**Calculated minimum direct gaps for crystals that contain sulfur**

The rows hold 6 crystals that contain sulfur. Their minimum direct gaps are calculated values, obtained with LDA+SOC in GPAW. The geometries come from an earlier relaxation with rev-vdW-DF2. The mean atomic masses need no calculation. The formulas fix them.

\begin{tabular}{lrrr}
\hline
crystal & structure & mean atomic mass (u) & minimum direct gap (eV) \\
\hline
Zn2GeS3 & P3m1 & 49.93 & 1.274 \\
Ge4TeSe2S & Pm & 76.02 & 0.554 \\
Ge2SeS & Amm2 & 64.07 & 0.751 \\
GeS & Cmcm & 52.34 & 0.827 \\
Ge8Se7S & Pm & 72.87 & 0.614 \\
WMo3Se7S & P3m1 & 88.05 & 0.808 \\
\hline
\end{tabular}

The minimum direct gap of Zn2GeS3 is the largest here, at 1.274 eV. That of Ge4TeSe2S is the smallest, at 0.554 eV. Minimum direct gap and mean atomic mass run in opposite directions, as a rule. A larger minimum direct gap mostly comes with a lower mean atomic mass. WMo3Se7S and Ge8Se7S go against this. WMo3Se7S has the larger minimum direct gap (0.808 eV against 0.614 eV) but the higher mean atomic mass (88.05 u against 72.87 u).